For 11 crystals of space group Cm, the table lists Young's modulus, volume per atom and formation energy. These are calculated values, obtained with SevenNet-0 in SevenNet 0.13.0. The mean atomic masses come straight from the chemical formulae rather than from the calculations.

| crystal | Young's modulus (GPa) | mean atomic mass (u) | volume per atom (Å³) | formation energy (eV/atom) |
|---|---|---|---|---|
| NbW2CN2 | 319.49 | 83.44 | 10.703 | -0.355 |
| HfTa3Nb2N6 | 275.74 | 82.60 | 11.073 | -1.172 |
| Al2Ga9InN12 | 226.83 | 40.18 | 11.839 | -0.615 |
| Al3Co2Ag | 123.11 | 51.11 | 13.626 | -0.282 |
| CoNi2RuSi8 | 38.22 | 41.84 | 13.685 | -0.424 |
| In4Ni3Cu2Ag2Pd5 | 69.58 | 94.39 | 15.726 | -0.201 |
| Be3HgS4 | 80.70 | 44.48 | 17.422 | -0.690 |
| TaNbAs2P2 | 116.31 | 80.94 | 17.501 | -0.564 |
| Zr2Sn2Te3SeS4 | 24.47 | 84.16 | 28.269 | -0.809 |
| Al4Sb3As | 51.94 | 68.52 | 28.330 | -0.250 |
| Ba3InCdSb4 | 22.81 | 125.14 | 36.726 | -0.809 |

Of all the crystals here, NbW2CN2 has the highest Young's modulus (319.49 GPa) and Ba3InCdSb4 the lowest (22.81 GPa). On the whole, crystals with a higher Young's modulus have a smaller volume per atom, though not without exceptions. Take TaNbAs2P2 and CoNi2RuSi8, which do not fit: the Young's modulus of TaNbAs2P2 is higher (116.31 GPa, against 38.22 GPa for CoNi2RuSi8), whilst its volume per atom is larger (17.501 Å³, against 13.685 Å³). Whether all of these crystals can be made is not something calculations like these can settle. Some of them exist only on paper.